The table below lists the distance to the site's neighbours and change in volume per atom of 8 point defects in crystals that contain tin, all of which were calculated with r2SCAN in the unnamed code.

```
crystal,crystal structure,defect,mean distance to neighbours (Å),change in volume (%)
Al2Ga2SnO8,C2/m,6.25% Cl,2.470,7.430
In3Au2Sn,R-3m,25% Cd,2.978,3.320
Si3Ge5Sn2,C2,"Sb-doped, cell of 30 atoms",2.658,2.787
CaSnO3,R-3,"S-doped, cell of 40 atoms",2.514,2.761
SnTe,rock salt,6.25% S,3.131,0.534
Si12Ge3Sn,Cm,"Al-doped, cell of 48 atoms",2.432,0.516
InSn,CsCl type,"Al-doped, cell of 32 atoms",2.935,-0.268
IrSnSe,P2_1/c,"As-doped, cell of 36 atoms",2.567,-0.702
```

We see no clear relation between the distance to the site's neighbours and the change in volume per atom in this table. Among these crystals, SnTe with 6.25% S has the largest distance to the site's neighbours, at 3.131 Å, while Al-doped Si12Ge3Sn has the smallest, at 2.432 Å.